Calculated electron affinity and band gap for 7 films with (100) faces are tabulated here. Method: PW91, program: GPAW. Before these runs, all structures were relaxed using PBE.

```
crystal           crystal structure   film  electron affinity (eV)  band gap (eV)
Al3Ga2As2P3(100)               Imm2  5.9 Å                    5.02           0.47
Ga5AsP4(100)                   Imm2  5.9 Å                    4.90           0.49
Pb3TeSe2(100)                  Immm  4.5 Å                    3.32           1.20
GaIn2As2P(100)                 Imm2  4.2 Å                    3.67           1.61
Cu3I2Br(100)                   Imm2  6.3 Å                    2.92           1.65
Ta2O5(100)                     Cmmm  9.7 Å                    4.20           2.02
HfO2(100)                  P4_2/nmc  9.0 Å                    1.99           3.09
```

Where the electron affinity is larger, the band gap is smaller in most cases. Ta2O5(100) and Pb3TeSe2(100) run against this: Ta2O5(100) has the larger electron affinity (4.20 eV against 3.32 eV), yet its band gap is larger, 2.02 eV against 1.20 eV. The band gap is largest for HfO2(100) and smallest for Al3Ga2As2P3(100), at 3.09 eV and 0.47 eV. Mean band gap: 0.86 eV for the 3 crystals that contain gallium, 1.99 eV for the rest.